## Point defects in crystals that contain zinc: outward shift of the neighbours and maximum shift of a host atom

This entry holds the outward shift of the neighbours and maximum shift of a host atom of 14 point defects in crystals that contain zinc, as calculated with Stillinger-Weber in LAMMPS.

```json
[
  {"crystal": "Zn2Hg2SeS3", "crystal structure": "Pmm2", "defect": "S vacancy (site 2 of 2), cell of 31 atoms", "mean outward shift of neighbours (Å)": -0.04, "max. shift of a host atom (Å)": 0.212},
  {"crystal": "Zn3Se2S", "crystal structure": "P6_3mc", "defect": "S-on-Se antisite (site 1 of 2), cell of 36 atoms", "mean outward shift of neighbours (Å)": -0.07, "max. shift of a host atom (Å)": 0.076},
  {"crystal": "Zn3Cd3SeS5", "crystal structure": "Cm", "defect": "Zn-on-Cd antisite (next to 4 S), cell of 24 atoms", "mean outward shift of neighbours (Å)": -0.12, "max. shift of a host atom (Å)": 0.141},
  {"crystal": "Zn2CdS3", "crystal structure": "R3", "defect": "Cd vacancy (site 1 of 2), cell of 23 atoms", "mean outward shift of neighbours (Å)": -0.47, "max. shift of a host atom (Å)": 0.512},
  {"crystal": "ZnCdSeS", "crystal structure": "R3m", "defect": "Zn-on-Cd antisite, cell of 28 atoms", "mean outward shift of neighbours (Å)": -0.11, "max. shift of a host atom (Å)": 0.116},
  {"crystal": "Zn2CdHg3Te6", "crystal structure": "P3m1", "defect": "Zn vacancy (site 2 of 2), cell of 35 atoms", "mean outward shift of neighbours (Å)": -0.30, "max. shift of a host atom (Å)": 1.067},
  {"crystal": "Zn2SeS", "crystal structure": "P3m1", "defect": "Zn vacancy (next to 3 S and 1 Se), +1% biaxial strain in the (0001) plane, cell of 35 atoms", "mean outward shift of neighbours (Å)": 0.11, "max. shift of a host atom (Å)": 0.154},
  {"crystal": "Zn3CdS4", "crystal structure": "P3m1", "defect": "Cd-on-Zn antisite (site 1 of 3), cell of 32 atoms", "mean outward shift of neighbours (Å)": 0.12, "max. shift of a host atom (Å)": 0.137},
  {"crystal": "Zn6CdHgS8", "crystal structure": "P3m1", "defect": "S vacancy (site 1 of 8), cell of 47 atoms", "mean outward shift of neighbours (Å)": -0.30, "max. shift of a host atom (Å)": 0.318},
  {"crystal": "ZnCd6S7", "crystal structure": "R3", "defect": "S vacancy (site 3 of 3), cell of 27 atoms", "mean outward shift of neighbours (Å)": 0.03, "max. shift of a host atom (Å)": 0.093},
  {"crystal": "ZnCd5Te3Se3", "crystal structure": "Cm", "defect": "Se-on-Te antisite (next to 3 Cd and 1 Zn), cell of 36 atoms", "mean outward shift of neighbours (Å)": -0.12, "max. shift of a host atom (Å)": 0.155},
  {"crystal": "Zn3Te2Se", "crystal structure": "P3m1", "defect": "Se-on-Te antisite (site 2 of 4), cell of 36 atoms", "mean outward shift of neighbours (Å)": -0.13, "max. shift of a host atom (Å)": 0.147},
  {"crystal": "ZnHgS2", "crystal structure": "P3m1", "defect": "Hg vacancy, cell of 35 atoms", "mean outward shift of neighbours (Å)": -0.29, "max. shift of a host atom (Å)": 0.465},
  {"crystal": "CdZnS2", "crystal structure": "P-4m2", "defect": "Cd-on-Zn antisite, cell of 32 atoms", "mean outward shift of neighbours (Å)": 0.12, "max. shift of a host atom (Å)": 0.125}
]
```

On the whole, the outward shift of the neighbours falls as the maximum shift of a host atom rises: where the maximum shift of a host atom is larger, the outward shift of the neighbours is mostly smaller. For the Zn vacancy in Zn2SeS and the Zn-on-Cd antisite in ZnCdSeS the order is different: the Zn vacancy in Zn2SeS has the larger maximum shift of a host atom (0.154 Å versus 0.116 Å), while its outward shift of the neighbours (0.11 Å) is larger than that of the Zn-on-Cd antisite in ZnCdSeS (−0.11 Å). The mean outward shift of the neighbours is −0.23 Å for the 4 crystals that contain mercury and −0.06 Å for the rest.